Crystals of space group Pmc2_1 and their densities of states near the Fermi level

We look at the densities of states near the Fermi level of 12 crystals of space group Pmc2_1. The numbers are calculated, not measured. The method is PBE, and the program is CP2K. Structure relaxation was done separately, with PBEsol. Mean atomic mass needs no calculation of the crystal. The formula fixes it.

```
crystal	mean atomic mass (u)	DOS within 0.2 eV of the Fermi level (states/eV per atom)
TiIrSi2	74	0.61
Al2CoPt	77	0.59
Co2AsP	56	0.56
ZrPtSi2	86	0.49
MnFeB2	33	0.47
TiPdSi2	53	0.42
ZrPdSi2	63	0.37
HfPdSi2	85	0.36
CoNiSiGe	55	0.35
PdPtGe2	112	0.28
HfTiSi2	71	0.27
YTaSi2	82	0.26
```

The mean atomic mass does not follow the density of states near the Fermi level in any clear way. Neither rises nor falls with the other. The 3 crystals that contain cobalt have a mean density of states near the Fermi level of 0.50 states/eV per atom. The others have a mean of 0.39 states/eV per atom. Down one group, in the series TiPdSi2 0.42 states/eV per atom, ZrPdSi2 0.37 states/eV per atom, HfPdSi2 0.36 states/eV per atom, the density of states near the Fermi level decreases steadily.